The table below lists the band gap, density, formation energy and lattice parameter a of 14 crystals of space group I4/mcm that contain selenium, calculated with PBEsol in VASP 6.6.1.

\begin{tabular}{lrrrr}
\hline
crystal & band gap (eV) & density (g/cm³) & formation energy (eV/atom) & a (Å) \\
\hline
Na3SeO4F & 3.44 & 3.276 & -1.63 & 6.53 \\
GaInSe3 & 0.00 & 6.033 & -0.09 & 6.89 \\
K3SeO4F & 3.96 & 3.050 & -1.75 & 7.28 \\
ZnPbSe2 & 0.00 & 7.859 & -0.47 & 7.39 \\
Tl3SeO4F & 2.68 & 7.811 & -1.02 & 7.48 \\
NaGaSe2 & 1.55 & 4.647 & -0.83 & 7.52 \\
AlInSe2 & 0.00 & 5.222 & -0.20 & 7.61 \\
NaInSe2 & 1.23 & 4.980 & -0.78 & 7.64 \\
GaInSe2 & 0.00 & 5.796 & -0.47 & 7.90 \\
InSe & 0.00 & 6.081 & -0.41 & 7.93 \\
GaTlSe2 & 0.25 & 7.100 & -0.53 & 7.95 \\
AlTlSe2 & 0.35 & 6.397 & -0.71 & 7.99 \\
KInSe2 & 1.67 & 4.663 & -0.88 & 8.03 \\
CsInSe2 & 1.70 & 5.200 & -0.90 & 8.55 \\
\hline
\end{tabular}

The largest lattice parameter a here is that of CsInSe2, 8.55 Å, and the smallest is found for Na3SeO4F, 6.53 Å. In this table there is no clear relation between the lattice parameter a and the density.